# Table of Poisson's ratios for crystals that contain ruthenium

This table holds calculated Poisson's ratios for 10 crystals that contain ruthenium. I ran the calculations in SevenNet at the SevenNet-l3i5 level. Unlike the other columns, the mean atomic mass comes from the formula, not from the calculations.

| crystal | structure | mean atomic mass (u) | Poisson's ratio |
|---|---|---|---|
| GaRu3 | P6_3/mmc | 93 | 0.48 |
| AgIrRu2 | C2/m | 126 | 0.40 |
| TiRuCN | P4/mmm | 44 | 0.39 |
| Sr2RuBiO6 | C2/m | 58 | 0.39 |
| Al4CuRu | I422 | 45 | 0.39 |
| Sc2TaNbRu4 | P4/nmm | 96 | 0.38 |
| Ru2Re | Cmcm | 129 | 0.38 |
| TiIrRu2Si4 | Pm | 69 | 0.38 |
| BaCu3Ru4O12 | Im-3 | 46 | 0.35 |
| RuSi | P2_13 | 65 | 0.30 |

I see no clear relation between the mean atomic mass and the Poisson's ratio in this table. In this table the highest Poisson's ratio belongs to GaRu3, with 0.48, and the lowest Poisson's ratio to RuSi, with 0.30.